## Calculated minimum direct gaps of crystals that contain bismuth

The minimum direct gaps of 10 crystals that contain bismuth were computed with GPAW, using PBE, and are shown in the following table. The calculations used structures that had first been relaxed with PBEsol. Unlike the other columns, the mean atomic mass is taken from the formula, not from the calculations.

<table>
<tr><th>crystal</th><th>structure</th><th>mean atomic mass (u)</th><th>minimum direct gap (eV)</th></tr>
<tr><td>Bi2Sb2Te3S3</td><td>Cm</td><td>114</td><td>0.6</td></tr>
<tr><td>SrMg2Bi2</td><td>P-3m1</td><td>111</td><td>0.7</td></tr>
<tr><td>GaCu2BiSe4</td><td>I-4</td><td>90</td><td>1.0</td></tr>
<tr><td>SnPbBi2O6</td><td>Pmm2</td><td>84</td><td>1.1</td></tr>
<tr><td>Ba2TaBiO6</td><td>Amm2</td><td>76</td><td>0.7</td></tr>
<tr><td>BiF3</td><td>Pnma</td><td>66</td><td>5.2</td></tr>
<tr><td>Sr2TaBiO6</td><td>Amm2</td><td>66</td><td>1.6</td></tr>
<tr><td>CaMg2BiP</td><td>P3m1</td><td>66</td><td>0.7</td></tr>
<tr><td>AgBiF4</td><td>Cmmm</td><td>65</td><td>1.5</td></tr>
<tr><td>NaTi2BiO6</td><td>P4/mmm</td><td>42</td><td>2.4</td></tr>
</table>

- Of the crystals in the table, BiF3 has the largest minimum direct gap (5.2 eV) and Bi2Sb2Te3S3 the smallest (0.6 eV).
- On the whole, a larger minimum direct gap goes together with a lower mean atomic mass in this table.
- The tendency does not hold for SnPbBi2O6 and CaMg2BiP. With 1.1 eV against 0.7 eV, SnPbBi2O6 has the larger minimum direct gap, but with 84 u against 66 u, its mean atomic mass is higher.